Crystals of space group P3m1, formation energies

This table lists the formation energies of 10 crystals of space group P3m1, which I calculated with LDA in CP2K 2026.2. The mean atomic mass is not a result of the calculations. It follows directly from each formula.

```
crystal,mean atomic mass (u),formation energy (eV/atom)
Bi5SbTe5Se,157.0,-0.1815
Cd3HgTe2Se2,118.9,-0.3622
In2SbAs,106.6,-0.1268
Ga7InTe3Se5,86.3,-0.4415
Ge15Pb,81.0,0.0570
NaInBr4,76.2,-1.1368
Ga4Se3S,68.5,-0.6096
Al5GaAs3P3,43.5,-0.5257
Al3As2N,40.8,-0.5295
B4AsN3,20.0,-0.6381
```

Of all the crystals here, Ge15Pb has the highest formation energy (0.0570 eV/atom) and NaInBr4 the lowest formation energy (−1.1368 eV/atom). As a rule, the mean atomic mass is higher where the formation energy is higher, though not in every case. This does not hold for Ge15Pb and Cd3HgTe2Se2: Ge15Pb has the higher formation energy of the two, 0.0570 eV/atom against −0.3622 eV/atom, and still the lower mean atomic mass, 81.0 u against 118.9 u. The tendency likewise fails for Al3As2N against NaInBr4. The formation energy is higher for Al3As2N (−0.5295 eV/atom) than for NaInBr4 (−1.1368 eV/atom), while the mean atomic mass is lower for Al3As2N (40.8 u) than for NaInBr4 (76.2 u).